**Calculated density and volume per atom for crystals that contain rhenium**

VASP was used with PBEsol to calculate density and volume per atom. The calculations cover 13 crystals that contain rhenium. The table below gives the results. The mean atomic mass is not a calculated result. It follows directly from the chemical formula.

| crystal | structure | density (g/cm³) | volume per atom (Å³) | mean atomic mass (u) |
|---|---|---|---|---|
| NbReSi | P-62m | 11.59 | 14.67 | 102.4 |
| TiTaNb2Re4 | P2_1/m | 15.45 | 15.58 | 144.9 |
| ReMoAs2P2 | Cm | 8.86 | 15.43 | 82.3 |
| Re3Mo | P6_3/mmc | 18.37 | 14.79 | 163.6 |
| BaNaRePbO6 | F-43m | 7.81 | 13.82 | 65.0 |
| Ca3CrReSe7 | I4mm | 5.26 | 23.95 | 75.9 |
| YTaZnRe | F-43m | 12.19 | 17.76 | 130.4 |
| CoReB | Pnma | 14.55 | 9.73 | 85.3 |
| ReMoS6 | P4/m | 4.87 | 20.22 | 59.3 |
| Ru5Re3 | Pmm2 | 16.02 | 13.78 | 133.0 |
| RuRe | P3m1 | 17.11 | 13.94 | 143.6 |
| V3Pt2Re3 | P-6m2 | 16.23 | 14.09 | 137.7 |
| K3Re2Br10O | I4/mmm | 4.50 | 30.08 | 81.5 |

Of all crystals in the table, Re3Mo has the highest density, with 18.37 g/cm³. K3Re2Br10O has the lowest, with 4.50 g/cm³. Crystals with a higher density mostly have a higher mean atomic mass as well. Compare BaNaRePbO6 with K3Re2Br10O. The density is 7.81 g/cm³ for BaNaRePbO6 and 4.50 g/cm³ for K3Re2Br10O, so it is higher for BaNaRePbO6. The mean atomic mass is 65.0 u for BaNaRePbO6 and 81.5 u for K3Re2Br10O, which is lower for BaNaRePbO6. The volume per atom of K3Re2Br10O is 30.08 Å³. For BaNaRePbO6 it is 13.82 Å³. This difference makes K3Re2Br10O the less dense crystal, even though its atoms are heavier.